Calculated work function and maximum atomic spin moment for films that contain iridium

Calculated data: work function and maximum atomic spin moment of 9 films that contain iridium. Method: PBEsol. Program: Quantum ESPRESSO.

| crystal | crystal structure | film | work function (eV) | max. spin moment of an atom (μB) |
|---|---|---|---|---|
| NiPtIr(0001) | – | 13 Å, Ir at the surface | 5.6 | 0.8 |
| Co2IrRu(001) | – | 9 Å, Ru at the surface | 4.7 | 1.5 |
| AlCoCuIr(110) | – | 8 Å, Co at the surface | 5.1 | 1.9 |
| FeCoIr(0001) | – | 12 Å, Ir at the surface | 5.3 | 2.2 |
| CoPt2Ir(010) | – | 8 Å, Co at the surface | 5.1 | 2.0 |
| Co2AgIr(110) | Pmmm | 4.3 Å | 5.1 | 1.9 |
| Co3IrRu2(100) | – | 9 Å, Ir at the surface | 5.1 | 1.6 |
| CoIr2(0001) | CdI2 type | 12.7 Å | 5.5 | 1.7 |
| NiPt2Ir(010) | – | 8 Å, Ni at the surface | 5.2 | 0.4 |

In this table, maximum atomic spin moment and work function show no clear relation. The maximum atomic spin moment of FeCoIr(0001) is 2.2 μB, the largest here. The maximum atomic spin moment of NiPt2Ir(010) is 0.4 μB, the smallest here. Split the table by whether the crystals contain platinum. The 3 that do have a mean maximum atomic spin moment of 1.1 μB. The others average 1.8 μB.